The table below lists the calculated density and density of states near the Fermi level of 13 crystals that contain palladium, obtained with r2SCAN+rVV10 in VASP 6.6.1.

| crystal | structure | density (g/cm³) | DOS within 0.2 eV of the Fermi level (states/eV per atom) |
|---|---|---|---|
| AlPd3Bi2I2 | I-4m2 | 8.450 | 0.3 |
| BaPd5 | P6/mmm | 9.704 | 0.9 |
| Ag2PdSn | Pm | 10.450 | 0.3 |
| ScPd3 | Cu3Au type | 9.695 | 0.6 |
| InAuPdBi | F-43m | 12.333 | 0.8 |
| PdS2 | CdI2 type | 5.377 | 0.2 |
| SrPd2 | cubic Laves | 8.310 | 0.4 |
| PdSe | P4_2/mmc | 7.134 | 0.3 |
| HfPdTe4 | P2/m | 7.714 | 0.4 |
| LiPd2Ge | Heusler | 8.934 | 0.4 |
| PdSn4 | Ccce | 8.102 | 0.3 |
| FePd2Pt | Pmmm | 13.384 | 0.7 |
| SrPd5 | P6/mmm | 9.328 | 0.9 |

There is a general trend for the density of states near the Fermi level to be higher where the density is higher. Not every crystal follows this pattern. Compare Ag2PdSn and SrPd2, whose density values are 10.450 g/cm³ and 8.310 g/cm³, respectively. Although the density of Ag2PdSn is higher, its density of states near the Fermi level (0.3 states/eV per atom) is lower than that of SrPd2 (0.4 states/eV per atom). With a density of 9.704 g/cm³ for BaPd5 and 9.695 g/cm³ for ScPd3, the two are almost alike in this respect, but their density of states near the Fermi level is quite different: 0.9 states/eV per atom against 0.6 states/eV per atom.